**Calculated Fermi velocity and density of states near the Fermi level of elemental crystals**

We calculated the Fermi velocity and density of states near the Fermi level of 7 elemental crystals with HSE06 as implemented in the unnamed code, and the values are collected in the table. The geometries used here were taken from earlier relaxations with r2SCAN.

```
crystal	mean Fermi velocity (×10⁵ m/s)	DOS within 0.2 eV of the Fermi level (states/eV per atom)
Ir (hcp)	6.541	0.952
Rh (fcc)	7.963	0.894
Ir (fcc)	9.561	0.721
Al (fcc)	15.952	0.349
Ag (P6_3/mmc)	15.846	0.239
Au (fcc)	16.384	0.234
Cu (fcc)	14.474	0.224
```

With 0.952 states/eV per atom, Ir (hcp) showed the highest density of states near the Fermi level of all entries. At the other end, the density of states near the Fermi level of Cu was 0.224 states/eV per atom. In most cases, a higher density of states near the Fermi level was accompanied by a lower Fermi velocity. The trend was broken by Al and Cu: although the density of states near the Fermi level was higher for Al (0.349 states/eV per atom) than for Cu (0.224 states/eV per atom), the Fermi velocity of Al was higher, at 15.952 ×10⁵ m/s against 14.474 ×10⁵ m/s.